## Electron affinity, ionisation energy and minimum direct gap of films that contain tellurium

This table covers 13 films that contain tellurium. It shows electron affinity, ionisation energy and minimum direct gap. Each value is a PBEsol result from the unnamed code.

```
crystal            crystal structure                     film  electron affinity (eV)  ionisation energy (eV)  minimum direct gap (eV)
Zn5Te2Se2S(11-20)                R3m                    8.1 Å                    3.63                     5.5                      1.8
HgZnTe2(110)                   I-42d                    8.9 Å                    3.91                     5.0                      1.1
PbTe(001)                  rock salt                   19.3 Å                    3.72                     4.6                      0.9
MgZn2Te3(100)                      –  11 Å, Te at the surface                    3.44                     5.4                      2.0
ZnHg3Te2Se2(010)                  Cm                   10.9 Å                    4.53                     5.1                      0.6
WTeO6(10-10)                     R-3                    5.9 Å                    6.59                     8.6                      2.0
ZnCdTe2(11-20)                  P3m1                   13.3 Å                    3.75                     5.2                      1.5
Ge2SnTe2Se(010)                   Cm                    4.2 Å                    4.01                     4.5                      0.6
Cs2TeCl6(111)                  Fm-3m                   12.1 Å                    3.42                     6.1                      2.8
MgZnTe2(110)                       –  11 Å, Te at the surface                    3.44                     5.5                      2.1
ZrInAgTe3(010)                P2_1/m                    8.2 Å                    4.31                     5.0                      0.8
Zn5TeSe2S2(100)                 Imm2                    8.0 Å                    3.71                     5.2                      1.5
Ga2GeTe(110)                   I-42d                    4.2 Å                    3.92                     5.0                      1.2
```

In most cases, the minimum direct gap is larger when the ionisation energy is higher. This is a tendency, not a law. Take ZnHg3Te2Se2(010) and PbTe(001). ZnHg3Te2Se2(010) has the higher ionisation energy, 5.1 eV against 4.6 eV. But its minimum direct gap is smaller, 0.6 eV against 0.9 eV. WTeO6(10-10) has the highest ionisation energy in the table, at 8.6 eV. Ge2SnTe2Se(010) has the lowest ionisation energy, at 4.5 eV.